### The minimum direct gaps of crystals that contain chlorine

Calculations with revPBE, run in GPAW 26.7.0, supply the minimum direct gaps of the 9 crystals that contain chlorine in the table. The crystal structures rest on a relaxation with PBEsol, carried out before the present calculations. The mean atomic mass in the table follows from the formula and not from the calculations.

```
crystal      structure  minimum direct gap (eV)  mean atomic mass (u)
Cs2LiBiCl6      P4/mmm                      1.4                  69.4
Cs4TiSnCl12     P4/mmm                      2.4                  62.4
Li2AgCl3          Immm                      3.8                  38.0
Mg2AlTlCl8        Cmmm                      4.0                  47.0
PbCl2             Pnma                      4.0                  92.7
BaCl2            P-62m                      4.7                  69.4
CsCl         CsCl type                      5.5                  84.2
Li5BrCl4          Immm                      5.8                  25.6
SrClF           P4/nmm                      6.1                  47.4
```

The minimum direct gap ranges from 1.4 eV for Cs2LiBiCl6 to 6.1 eV for SrClF. Across the table, the minimum direct gap and the mean atomic mass appear unrelated. The 3 crystals that contain caesium have a mean minimum direct gap of 3.1 eV, the others one of 4.7 eV.